## Maximum shift of a host atom, defect formation energy and outward shift of the neighbours, calculated for nickel vacancies

The table lists the maximum shift of a host atom, defect formation energy and outward shift of the neighbours of 9 nickel vacancies, calculated with SevenNet-l3i5 in SevenNet 0.13.0.

| crystal | crystal structure | defect | max. shift of a host atom (Å) | defect formation energy (eV) | mean outward shift of neighbours (Å) |
|---|---|---|---|---|---|
| Fe2Ni3Pt3 | P-4m2 | Ni vacancy (next to 4 Fe, 4 Ni and 4 Pt), cell of 31 atoms | 0.06 | 1.481 | −0.02 |
| MnNi9Pt2 | Cmmm | Ni vacancy (site 1 of 4), cell of 23 atoms | 0.07 | 1.104 | −0.02 |
| Ni2Cu7 | P-31m | Ni vacancy, cell of 26 atoms | 0.03 | 1.022 | −0.01 |
| Co3NiSi3Ge | R3 | Ni vacancy, cell of 31 atoms | 0.16 | 0.923 | −0.04 |
| Ni2B | I4/mcm | Ni vacancy, cell of 23 atoms | 0.14 | 0.827 | −0.03 |
| ZnNi | P4/mmm | Ni vacancy, cell of 31 atoms | 0.08 | 0.759 | −0.01 |
| LaNi2Ge2 | I4/mmm | Ni vacancy, cell of 24 atoms | 0.16 | 0.754 | −0.14 |
| Ni3Sn | P6_3/mmc | Ni vacancy, cell of 23 atoms | 0.09 | 0.441 | −0.01 |
| NiSi | P2_13 | Ni vacancy, cell of 31 atoms | 0.19 | −0.022 | −0.06 |

As a tendency, a larger outward shift of the neighbours goes with a smaller maximum shift of a host atom. Compare the Ni vacancy in Ni3Sn with the Ni vacancy in Fe2Ni3Pt3: the outward shift of the neighbours is −0.01 Å against −0.02 Å, so larger for the Ni vacancy in Ni3Sn, while the maximum shift of a host atom of the Ni vacancy in Ni3Sn is larger, 0.09 Å against 0.06 Å. The pure elements serve as the reservoir for exchanged atoms, and all defects are neutral.